We calculate the lattice parameter c, density and mean nearest-neighbour distance of 9 crystals of space group R-3c that contain oxygen with AM05, running SIESTA, and collect the results in this table.

| crystal | c (Å) | density (g/cm³) | mean nearest-neighbour distance (Å) |
|---|---|---|---|
| LaVO3 | 13.251 | 6.747 | 2.0622 |
| Ga2O3 | 13.486 | 6.277 | 1.9438 |
| TaAgO3 | 13.747 | 9.291 | 2.0745 |
| In2O3 | 14.624 | 7.044 | 2.1505 |
| TiBO3 | 14.694 | 3.837 | 1.5216 |
| ScBO3 | 15.212 | 3.466 | 1.5334 |
| InBO3 | 15.499 | 5.400 | 1.5468 |
| La2O3 | 15.565 | 6.233 | 2.3931 |
| LuBO3 | 16.138 | 6.897 | 1.5565 |

As a rule, though not without exceptions, the density is higher where the mean nearest-neighbour distance is larger. Compare La2O3 with LuBO3: La2O3 has a larger mean nearest-neighbour distance (2.3931 Å against 1.5565 Å), and still its density is lower (6.233 g/cm³ against 6.897 g/cm³). La2O3 has the largest mean nearest-neighbour distance in the table, at 2.3931 Å, and TiBO3 has the smallest, at 1.5216 Å.